**Calculated minimum optical phonon frequency and Young's modulus of crystals of four elements**

For 15 crystals of four elements, the minimum optical phonon frequency and Young's modulus were obtained from PBEsol calculations carried out with GPAW, and the results are collected in the following table.

| crystal | structure | min. optical phonon at Γ (cm⁻¹) | Young's modulus (GPa) |
|---|---|---|---|
| CsKPtF6 | F-43m | 31.79 | 21.9 |
| CsRbNiF6 | F-43m | 63.86 | 23.9 |
| Li2Ag2TeSe | P4mm | 57.57 | 42.3 |
| GeSnTeS | R3m | 72.19 | 73.1 |
| Li2LuBiS4 | C2/m | 60.43 | 77.5 |
| Ga2CdSnAs4 | I-42m | 53.94 | 79.9 |
| Mg2ZnCdO4 | P3m1 | 54.40 | 95.4 |
| Al4SbAs2P | I-42m | 84.45 | 95.7 |
| InCuSn2P4 | I-4 | 73.22 | 96.8 |
| AlCoNiRu | F-43m | 208.86 | 196.3 |
| Sr2HfSnO6 | C2/m | 73.26 | 206.1 |
| Zr3Ti3SiGe2 | P-62m | 143.14 | 213.8 |
| TiInFeCo | F-43m | 230.41 | 247.6 |
| VCoNiSi3 | R3m | 146.68 | 248.7 |
| Si2GeSnO8 | Cmm2 | 158.98 | 363.8 |

The minimum optical phonon frequency ranges from 31.79 cm⁻¹ for CsKPtF6 to 230.41 cm⁻¹ for TiInFeCo. A higher minimum optical phonon frequency is usually accompanied by a higher Young's modulus in this table. Not every crystal fits. CsRbNiF6 has a higher minimum optical phonon frequency than Ga2CdSnAs4 (63.86 cm⁻¹ against 53.94 cm⁻¹), but a lower Young's modulus (23.9 GPa against 79.9 GPa). Splitting the table into the 3 crystals that contain cobalt and the remainder gives mean minimum optical phonon frequencies of 195.32 cm⁻¹ and 77.27 cm⁻¹, respectively.